# Density of states near the Fermi level and work function in a set of films that contain molybdenum

This table covers 9 films that contain molybdenum. For each crystal it gives the density of states near the Fermi level and work function. The values come from calculations with LDA, run in GPAW. The geometries come from an earlier relaxation with r2SCAN, a separate method.

```
crystal,crystal structure,film,DOS within 0.2 eV of the Fermi level (states/eV per atom),work function (eV)
TiMoN(110),I4_1md,7.4 Å,0.886,3.8
Ti2MoSi6(001),C222,6.5 Å,0.876,3.9
W6Mo(100),C2/m,9.0 Å,0.750,4.5
RuMoSi(110),half-Heusler,10.2 Å,0.679,4.7
TiMoP2(010),Imm2,8.2 Å,0.671,4.8
MoB2(10-11),P6/mmm,4.1 Å,0.583,5.2
AlMoB(001),Cmcm,7.7 Å,0.505,4.6
MoP(11-20),WC type,4.8 Å,0.419,5.0
LiMoC2(11-20),R-3m,9.2 Å,0.399,4.9
```

Where the work function is larger, the density of states near the Fermi level is usually lower. TiMoP2(010) and AlMoB(001) form an exception. TiMoP2(010) has the larger work function of the two, with 4.8 eV against 4.6 eV. Its density of states near the Fermi level, however, is higher, with 0.671 states/eV per atom against 0.505 states/eV per atom. The 3 crystals that contain titanium have a mean density of states near the Fermi level of 0.811 states/eV per atom. The remaining crystals have a mean of 0.556 states/eV per atom.